Using the unnamed code with HSE06, I calculated the change in volume per atom and maximum atomic spin moment of 10 point defects in crystals that contain silicon, and these are the values.

```
crystal    crystal structure                      defect  change in volume (%)  max. spin moment of an atom (μB)
MgSiN2                Pna2_1                    6.25% Se                  5.67                               0.1
SiO2                    C2/c  Br-doped, cell of 36 atoms                  7.77                               0.1
SiN2                    Pa-3  Bi-doped, cell of 48 atoms                  4.74                               0.2
ZnCu2SiS4             Pmn2_1  In-doped, cell of 32 atoms                  2.65                               0.3
Si3N4                   P31c  Ag-doped, cell of 56 atoms                  1.55                               0.3
SiC                   P6_3mc  Nb-doped, cell of 32 atoms                  2.68                               0.4
Cu2SiS3                   Cc                     12.5% V                  0.49                               1.2
CdSiP2                 I-42d  Ti-doped, cell of 40 atoms                 -0.25                               1.4
ZrSiO4              I4_1/amd  Cr-doped, cell of 48 atoms                  1.01                               1.6
FeCo2Si              Heusler  Cr-doped, cell of 32 atoms                 -0.35                               3.3
```

Crystals with a larger change in volume per atom mostly have a smaller maximum atomic spin moment. An exception to this tendency: Nb-doped SiC has a change in volume per atom of 2.68 %, above the 1.55 % of Ag-doped Si3N4, but its maximum atomic spin moment (0.4 μB) is larger than that of Ag-doped Si3N4 (0.3 μB). Of all entries, Br-doped SiO2 shows the largest change in volume per atom, at 7.77 %, while the smallest change in volume per atom belongs to Cr-doped FeCo2Si, at -0.35 %.